The table below lists the maximum gap near the Fermi level, maximum shift of a host atom and defect formation energy of 6 point defects in crystals that contain mercury. I calculated all values with PBEsol in Quantum ESPRESSO 7.5.

| crystal | crystal structure | defect | max. gap near the Fermi level (eV) | max. shift of a host atom (Å) | defect formation energy (eV) |
|---|---|---|---|---|---|
| CdHg3Se4 | P-42m | Cd interstitial, −0.5% biaxial strain in the (001) plane, cell of 33 atoms | 0.309 | 3.03 | 0.9 |
| Cd2HgS3 | I-4m2 | Hg interstitial, +1% biaxial strain in the (001) plane, cell of 31 atoms | 0.509 | 1.17 | 2.0 |
| HgSe | zinc blende | Se vacancy, cell of 31 atoms | 0.239 | 0.83 | 1.2 |
| CdHgS2 | P-4m2 | Hg-on-S antisite, cell of 32 atoms | 0.616 | 0.43 | 2.7 |
| CsHgF3 | P4/mmm | Cs vacancy, −1.2% biaxial strain in the (001) plane, cell of 29 atoms | 0.539 | 0.16 | 5.0 |
| Cd5HgS6 | P3m1 | Hg-on-Cd antisite (site 3 of 5), cell of 36 atoms | 0.487 | 0.03 | 0.9 |

The largest maximum gap near the Fermi level in the table belongs to the Hg-on-S antisite in CdHgS2 (0.616 eV), the smallest to the Se vacancy in HgSe (0.239 eV). A higher defect formation energy tends to come with a larger maximum gap near the Fermi level here, although the pattern is not strict. Among the exceptions I count the Se vacancy in HgSe and the Hg-on-Cd antisite in Cd5HgS6. Here the crystal with the higher defect formation energy, the Se vacancy in HgSe (1.2 eV against 0.9 eV), has the smaller maximum gap near the Fermi level (0.239 eV against 0.487 eV). Averaged over the 3 crystals that contain sulfur, the maximum gap near the Fermi level is 0.537 eV, against 0.362 eV for the rest.